Values of lattice parameter a, density and band gap calculated for crystals with the antifluorite structure

For 9 crystals with the antifluorite structure, the lattice parameter a, density and band gap were calculated with PBE+D3. The calculations were performed with CP2K, and the results are collected in the table. Mean atomic masses were obtained from the chemical formulas rather than from the calculations.

\begin{tabular}{lrrrr}
\hline
crystal & a (Å) & density (g/cm³) & band gap (eV) & mean atomic mass (u) \\
\hline
Li2S & 5.609 & 1.7 & 3.72 & 15.31 \\
Li2O & 4.573 & 2.1 & 5.27 & 9.96 \\
Na2O & 5.509 & 2.5 & 2.03 & 20.66 \\
Li2Se & 5.890 & 3.0 & 3.24 & 30.95 \\
Ca2As & 6.948 & 3.1 & 0.00 & 51.69 \\
Li2Te & 6.418 & 3.6 & 2.83 & 47.16 \\
Ag2S & 6.163 & 7.0 & 0.00 & 82.60 \\
Ag2O & 5.719 & 8.2 & 0.00 & 77.25 \\
Ga2Au & 6.108 & 9.8 & 0.00 & 112.14 \\
\hline
\end{tabular}

In general, a larger band gap is accompanied by a lower mean atomic mass. This trend is not followed by Li2Se and Na2O. For Li2Se, the band gap is 3.24 eV and the mean atomic mass is 30.95 u, while for Na2O they are 2.03 eV and 20.66 u. Thus the band gap of Li2Se is larger, but its mean atomic mass is higher. Along the series Li2O 5.27 eV, Li2S 3.72 eV, Li2Se 3.24 eV, Li2Te 2.83 eV, in which one element is replaced by the one below it in the same group, the band gap decreases at each step. Among the crystals in the table, 4 contain lithium. Their mean band gap is 3.77 eV, while that of the others is 0.41 eV.